Below, 7 crystals of space group P-4m2 are listed together with their elastic constant C11, density, elastic constant C12 and elastic constant C33. All values were obtained from calculations with AM05 in SIESTA.

<table>
<tr><th>crystal</th><th>C11 (GPa)</th><th>density (g/cm³)</th><th>C12 (GPa)</th><th>C33 (GPa)</th></tr>
<tr><td>Mg2SeS</td><td>82.2</td><td>2.656</td><td>29.35</td><td>65.93</td></tr>
<tr><td>KMgScN2</td><td>125.4</td><td>2.374</td><td>60.44</td><td>72.75</td></tr>
<tr><td>GaAlAs2</td><td>133.8</td><td>4.418</td><td>25.63</td><td>108.48</td></tr>
<tr><td>Si3Sn</td><td>142.9</td><td>3.574</td><td>27.65</td><td>120.66</td></tr>
<tr><td>Al4AsP3</td><td>147.7</td><td>2.683</td><td>32.07</td><td>119.82</td></tr>
<tr><td>Si3Ge</td><td>168.8</td><td>3.103</td><td>28.44</td><td>141.69</td></tr>
<tr><td>GaBN2</td><td>535.3</td><td>5.344</td><td>52.61</td><td>497.62</td></tr>
</table>

The highest density in the table is found for GaBN2 (5.344 g/cm³), the lowest for KMgScN2 (2.374 g/cm³). A general tendency is observed for the density and the elastic constant C33 to rise together. One departure is seen for GaAlAs2, whose density of 4.418 g/cm³ is higher than the 3.103 g/cm³ of Si3Ge, while its elastic constant C33 of 108.48 GPa is lower than the 141.69 GPa of Si3Ge.